Density of states near the Fermi level and distance to the site's neighbours of point defects in crystals that contain tantalum

For 8 point defects in crystals that contain tantalum, the density of states near the Fermi level and distance to the site's neighbours were calculated with PBEsol in the unnamed plane-wave code, and the results are collected in the table.

```
crystal	crystal structure	defect	DOS within 0.4 eV of the Fermi level (states/eV per atom)	mean distance to neighbours (Å)
TaNb3C4	Pmm2	V-doped, cell of 32 atoms	0.247	2.19
TaAlCoRu	P4mm	Ni-doped, cell of 32 atoms	0.662	2.78
Ta	bcc	1.85% Y	1.279	2.95
TiTaSi2	P-6m2	Nb-doped, cell of 36 atoms	0.501	2.80
TiTaSi4	F222	Zr-doped, cell of 36 atoms	0.271	2.87
Zr3TaC4	Pm-3m	Nb-doped, cell of 32 atoms	0.255	2.25
Ta2VC3	Immm	Pb-doped, cell of 30 atoms	0.381	2.31
HfTaN2	Amm2	16.7% Zr	0.318	2.25
```

The largest distance to the site's neighbours in the table belongs to Ta with 1.85% Y (2.95 Å), the smallest to V-doped TaNb3C4 (2.19 Å). As a rule, the crystals with the higher density of states near the Fermi level are also those whose distance to the site's neighbours is larger. One counterexample is Ni-doped TaAlCoRu, whose density of states near the Fermi level of 0.662 states/eV per atom is higher than that of Zr-doped TiTaSi4 (0.271 states/eV per atom), although its distance to the site's neighbours, 2.78 Å, is smaller than the 2.87 Å of Zr-doped TiTaSi4. The 3 crystals that contain carbon have a mean distance to the site's neighbours of 2.25 Å, compared with 2.73 Å for the others.